**Maximum gap near the Fermi level and outward shift of the neighbours of point defects in crystals that contain germanium**

Below are 9 point defects in crystals that contain germanium. Their maximum gap near the Fermi level and outward shift of the neighbours come from calculations with r2SCAN in the unnamed code.

| crystal | crystal structure | defect | max. gap near the Fermi level (eV) | mean outward shift of neighbours (Å) |
|---|---|---|---|---|
| Si2GeO6 | C2 | Ge-on-Si antisite, cell of 36 atoms | 5.3 | 0.11 |
| Si5GeN8 | I-4 | Ge-on-Si antisite (site 1 of 2), cell of 56 atoms | 4.3 | 0.09 |
| Ge2SnN4 | P2_1/m | Ge vacancy (site 1 of 2), cell of 27 atoms | 0.4 | 0.07 |
| K2GeAs2 | Ibam | Ge vacancy, cell of 29 atoms | 0.4 | 0.06 |
| CuIrGeS4 | Imma | Cu vacancy, cell of 27 atoms | 0.9 | 0.00 |
| SiGe | R-3m | Si-on-Ge antisite, cell of 64 atoms | 0.6 | -0.03 |
| Ge2SiN4 | Cc | N vacancy (site 2 of 4), cell of 27 atoms | 0.8 | -0.07 |
| GeSn4Te5 | R-3m | Sn-on-Te antisite (site 3 of 3), cell of 30 atoms | 0.2 | -0.14 |
| Ge | P6_3/mmc | Ge vacancy, cell of 47 atoms | 0.2 | -0.32 |

- In the table, the outward shift of the neighbours ranges from -0.32 Å for the Ge vacancy in Ge to 0.11 Å for the Ge-on-Si antisite in Si2GeO6. So the Ge-on-Si antisite in Si2GeO6 has the largest outward shift of the neighbours and the Ge vacancy in Ge the smallest outward shift of the neighbours.
- The outward shift of the neighbours and the maximum gap near the Fermi level tend to rise together. A crystal with a larger outward shift of the neighbours usually has a larger maximum gap near the Fermi level too.
- An exception is the Ge vacancy in Ge2SnN4. Its outward shift of the neighbours is larger than that of the N vacancy in Ge2SiN4, at 0.07 Å against -0.07 Å. Its maximum gap near the Fermi level is smaller, though, at 0.4 eV against 0.8 eV.